## Overview of point defects in crystals that contain rhodium with calculated distance to the site's neighbours and change in volume per atom

This table gives calculated values, not measured ones: the distance to the site's neighbours and change in volume per atom of 10 point defects in crystals that contain rhodium, obtained with PET-MAD-S 1.6 in UPET 0.3.1.

| crystal | crystal structure | defect | mean distance to neighbours (Å) | change in volume (%) |
|---|---|---|---|---|
| RhO2 | P4_2/mnm | In-doped, cell of 24 atoms | 2.08 | 3.002 |
| RhIr3O8 | Cmmm | In-doped, cell of 24 atoms | 2.09 | 2.629 |
| PtRhO4 | Cmmm | Bi-doped, cell of 24 atoms | 2.10 | 4.310 |
| Rh3Sn2S2 | R-3m | 16.7% Fe | 2.17 | -2.390 |
| AlRh | CsCl type | 25% Pt | 2.60 | 2.410 |
| RhSi | P2_13 | Sb-doped, cell of 32 atoms | 2.61 | 2.642 |
| Rh | fcc | Mg-doped, cell of 27 atoms | 2.68 | 0.200 |
| RhRu4 | P6_3/mmc | 16.7% Pt | 2.71 | 0.400 |
| Rh3Te2 | Cmcm | 12.5% Br | 2.74 | 0.253 |
| Nb2Al5Cu2Rh5 | P4mm | 20% Sn | 2.79 | 3.481 |

The largest change in volume per atom belongs to Bi-doped PtRhO4 (4.310 %), the smallest to Rh3Sn2S2 with 16.7% Fe (-2.390 %). In this table, the change in volume per atom and the distance to the site's neighbours show no clear relation. For In-doped RhIr3O8 and Sb-doped RhSi, the distance to the site's neighbours differs clearly (2.09 Å and 2.61 Å), although the change in volume per atom is nearly the same (2.629 % and 2.642 %).